# Films with (001) faces: ionisation energy and electron affinity

The table lists 13 films with (001) faces with their ionisation energy and electron affinity, calculated with HSE06 in VASP. The calculations used structures previously relaxed with PBEsol.

\begin{tabular}{lrrrr}
\hline
crystal & crystal structure & film & ionisation energy (eV) & electron affinity (eV) \\
\hline
KCl(001) & rock salt & 6.2 Å & 7.2 & 1.061 \\
LiAlO2(001) & P4\_12\_12 & 9.4 Å & 7.5 & 2.037 \\
SnF2(001) & P4\_12\_12 & 6.1 Å & 6.5 & 2.529 \\
CaTe(001) & rock salt & 15.7 Å & 5.1 & 2.626 \\
PbS(001) & rock salt & 11.8 Å & 4.7 & 2.998 \\
CrF2(001) & P2\_1/c & 11.8 Å & 4.9 & 3.509 \\
PbTe(001) & rock salt & 16.1 Å & 4.8 & 3.598 \\
CdSb(001) & Pbca & 8.5 Å & 4.9 & 3.694 \\
SnSe(001) & rock salt & 17.8 Å & 4.1 & 3.698 \\
BiAsO4(001) & I4\_1/a & 11.6 Å & 8.2 & 4.263 \\
PtSnS(001) & P2\_13 & 6.1 Å & 5.8 & 4.418 \\
Ta2O5(001) & C2/c & 8.0 Å & 9.5 & 5.082 \\
Ge2SnO6(001) & C2/c & 10.6 Å & 8.5 & 5.657 \\
\hline
\end{tabular}

No tendency linking the electron affinity to the ionisation energy can be made out from these values. The electron affinity of Ge2SnO6(001), 5.657 eV, is the largest electron affinity in the table. At the other end stands KCl(001) with 1.061 eV. The 4 crystals that contain oxygen have a mean electron affinity of 4.260 eV, the others one of 3.126 eV.